Calculated quantities: formation energy and band gap. Set: 9 crystals of space group R3m that contain oxygen. Method: PBEsol. Program: unnamed code.

| crystal | formation energy (eV/atom) | band gap (eV) |
|---|---|---|
| InCuO2 | -0.8964 | 0.000 |
| Zn3GaInO6 | -1.6179 | 1.002 |
| TiZn3NiSiO8 | -1.9387 | 1.293 |
| Ti3CO8 | -2.4617 | 2.759 |
| AlCuO2 | -1.6597 | 0.000 |
| GaCuO2 | -1.0866 | 0.000 |
| GaInCdO4 | -1.5546 | 0.669 |
| Ga3PO7 | -2.0636 | 3.373 |
| KNbO3 | -2.6009 | 2.172 |

Of the crystals in the table, 3 contain copper. Their mean band gap is 0.000 eV, compared with 1.878 eV for the others. Formation energy and band gap tend to move in opposite directions in this table. GaInCdO4 and AlCuO2 deviate from this tendency. GaInCdO4 has the higher formation energy of the two (-1.5546 eV/atom against -1.6597 eV/atom), yet its band gap is larger than that of AlCuO2 (0.669 eV against 0.000 eV).